# Band gap, mean nearest-neighbour distance and density in a set of crystals that contain gallium

For 9 crystals that contain gallium, I calculated band gap, mean nearest-neighbour distance and density with BLYP in SIESTA 5.4.2, and the table collects them. Mean atomic masses are taken from the formulas rather than calculated.

| crystal | structure | band gap (eV) | mean nearest-neighbour distance (Å) | density (g/cm³) | mean atomic mass (u) |
|---|---|---|---|---|---|
| Nb3Ga | Pm-3n | 0.000 | 2.7065 | 7.96 | 87.11 |
| LaGa2BiO6 | R3 | 2.379 | 2.0970 | 7.40 | 58.33 |
| V3Ga | Pm-3n | 0.000 | 2.4944 | 6.50 | 55.64 |
| GaInCu2O4 | Pnnm | 0.238 | 1.9494 | 5.77 | 46.95 |
| GaInO3 | R-3 | 0.979 | 2.0455 | 6.32 | 46.51 |
| YAlGa2N4 | Cmm2 | 1.473 | 2.0032 | 4.78 | 38.92 |
| ScGaN2 | P3m1 | 1.956 | 2.0367 | 4.31 | 35.67 |
| YAl2GaN4 | Pm | 2.053 | 1.9679 | 4.22 | 33.58 |
| GaAl3N4 | P-4m2 | 3.281 | 1.9329 | 3.80 | 25.84 |

Crystals with a higher mean atomic mass mostly have a higher density as well, though not in every case. Against the tendency, GaInCu2O4 and GaInO3 stand the other way round in density: GaInCu2O4 has the higher mean atomic mass (46.95 u vs. 46.51 u), but a density of 5.77 g/cm³, which is lower than 6.32 g/cm³. Density is mean atomic mass over volume per atom. For GaInCu2O4 the volume per atom is 13.518 Å³, for GaInO3 it is 12.211 Å³, and this difference is large enough that GaInCu2O4 comes out less dense despite its heavier atoms. The highest density in the table belongs to Nb3Ga at 7.96 g/cm³, and the lowest to GaAl3N4 at 3.80 g/cm³.